## Crystals of space group P3m1: mean nearest-neighbour distance and formation energy

The 6 crystals of space group P3m1 in the table below are compared by their mean nearest-neighbour distance and formation energy, which were computed with the unnamed code at the HSE06 level. It should be said that the mean atomic mass does not come from the calculations but simply from the formula of each crystal.

\begin{tabular}{lrrr}
\hline
crystal & mean nearest-neighbour distance (Å) & formation energy (eV/atom) & mean atomic mass (u) \\
\hline
CoPt2W2Si4 & 2.391 & 0.0499 & 103.23 \\
AlIn5Sb3As3 & 2.668 & -0.2774 & 99.26 \\
CoPd2W2Si4 & 2.380 & 0.1764 & 83.53 \\
Ti2Ta2CN & 2.126 & -1.0025 & 80.61 \\
AlIn3As3N & 2.402 & -0.1416 & 76.28 \\
CoNi2W2Si4 & 2.328 & 0.0632 & 72.93 \\
\hline
\end{tabular}

In this table, the formation energy and the mean atomic mass do not seem to be related in any clear way. When only one element is changed down a group, as in CoNi2W2Si4 0.0632 eV/atom, CoPd2W2Si4 0.1764 eV/atom, CoPt2W2Si4 0.0499 eV/atom, the formation energy goes up at some steps and down at others. The formation energy ranges from -1.0025 eV/atom for Ti2Ta2CN, which has the lowest formation energy, up to 0.1764 eV/atom for CoPd2W2Si4, which has the highest formation energy. The 3 crystals that contain silicon have a mean formation energy of 0.0965 eV/atom, compared with -0.4738 eV/atom for the rest.